**Crystals of three elements and their shear modulus, Poisson's ratio and longitudinal speed of sound**

Calculations with r2SCAN in the unnamed code provided the shear modulus, Poisson's ratio and longitudinal speed of sound for the 9 crystals of three elements in the following table.

```
crystal          structure  shear modulus (GPa)  Poisson's ratio  longitudinal speed of sound (km/s)
Sc2InN3             I4/mmm                137.1           0.2237                                8.17
CaGeO3    cubic perovskite                136.1           0.2290                                8.69
Li2HfF6              P-31m                 42.5           0.2370                                4.87
NaTaO3    cubic perovskite                121.7           0.2601                                7.42
GaIn6As7                R3                 30.8           0.2790                                4.27
Al3AsN2              I-4m2                 73.5           0.2802                                8.04
Ga2In5N7               R3m                 62.4           0.3174                                5.91
InAu2Sn              P-6m2                 22.7           0.3809                                3.19
ZnCd5O6               P31m                 19.1           0.4195                                4.61
```

- Where the longitudinal speed of sound is higher, the shear modulus is in most cases higher too.
- One case against the tendency: CaGeO3, with a higher longitudinal speed of sound than Sc2InN3 (8.69 km/s against 8.17 km/s), has a shear modulus of 136.1 GPa, which is lower than the 137.1 GPa of Sc2InN3.
- With almost equal longitudinal speed of sound, 8.17 km/s for Sc2InN3 and 8.04 km/s for Al3AsN2, the two differ clearly in shear modulus: 137.1 GPa against 73.5 GPa.